# Debye temperature, longitudinal speed of sound and formation energy of crystals of space group P-4m2 that contain tin

Each row is one of 16 crystals of space group P-4m2 that contain tin, with its Debye temperature, longitudinal speed of sound and formation energy as calculated with PET-MAD-S 1.6 in UPET.

| crystal | elastic Debye temperature (K) | longitudinal speed of sound (km/s) | formation energy (eV/atom) |
|---|---|---|---|
| SrCa3Hg2Sn2 | 257 | 3.814 | -0.74 |
| ZrTiPd2Sn2 | 319 | 4.916 | -0.73 |
| SnPb3 | 124 | 2.563 | 0.15 |
| SiSn3 | 224 | 3.899 | 0.12 |
| NaCuSnN2 | 298 | 4.537 | 0.31 |
| Ge3Sn | 259 | 4.149 | 0.04 |
| SiGeSn2 | 242 | 4.168 | 0.09 |
| Nb5VSn2 | 314 | 4.918 | -0.18 |
| GeSn2Pb | 175 | 3.254 | 0.10 |
| TiSnC2 | 453 | 6.477 | 0.23 |
| SiSn2Pb | 188 | 3.420 | 0.19 |
| GeSn2C | 292 | 4.580 | 0.59 |
| HfSnC2 | 339 | 5.098 | 0.19 |
| SiGeSn6 | 213 | 3.748 | 0.07 |
| Sr3CaHg2Sn2 | 232 | 3.575 | -0.74 |
| NbV5Sn2 | 331 | 5.264 | -0.10 |

If we look down the longitudinal speed of sound column, TiSnC2 has the highest longitudinal speed of sound, 6.477 km/s, while SnPb3 has the lowest longitudinal speed of sound, 2.563 km/s. As a rough rule in this table, a higher Debye temperature goes along with a higher longitudinal speed of sound, with some exceptions. Not every pair fits. With 257 K, SrCa3Hg2Sn2 has a higher Debye temperature than SiSn3 (224 K), and still its longitudinal speed of sound of 3.814 km/s is lower than that of SiSn3, 3.899 km/s. Averaging the longitudinal speed of sound over the 3 crystals that contain lead gives 3.079 km/s. Over the others it gives 4.549 km/s.